**Electron affinity and band gap of films with (100) faces that contain oxygen**

For 8 films with (100) faces that contain oxygen, the electron affinity and band gap were calculated with PBE+U in SIESTA and collected in the table below. The crystal structures had been relaxed with PBE before these calculations.

| crystal | crystal structure | film | electron affinity (eV) | band gap (eV) |
|---|---|---|---|---|
| NaCuO2(100) | C2/m | 5.7 Å | 5.059 | 0.825 |
| MgCoO2(100) | Pmn2_1 | 9.8 Å | 3.110 | 1.379 |
| HfTiO4(100) | I-4m2 | 5.9 Å | 3.456 | 2.971 |
| Sr2HfTiO6(100) | I4/m | 11.3 Å | 2.622 | 3.195 |
| SrTiO3(100) | I4/mcm | 5.6 Å | 1.697 | 3.405 |
| Mg2Ti3O8(100) | C2/m | 9.7 Å | 2.521 | 3.495 |
| MgTiO3(100) | C2/m | 19.0 Å | 3.710 | 3.606 |
| ZrTiO4(100) | Pmn2_1 | 5.9 Å | 3.150 | 4.119 |

No clear connection between the band gap and the electron affinity appeared in these data. Of all entries, NaCuO2(100) had the largest electron affinity, at 5.059 eV, and SrTiO3(100) the smallest, at 1.697 eV.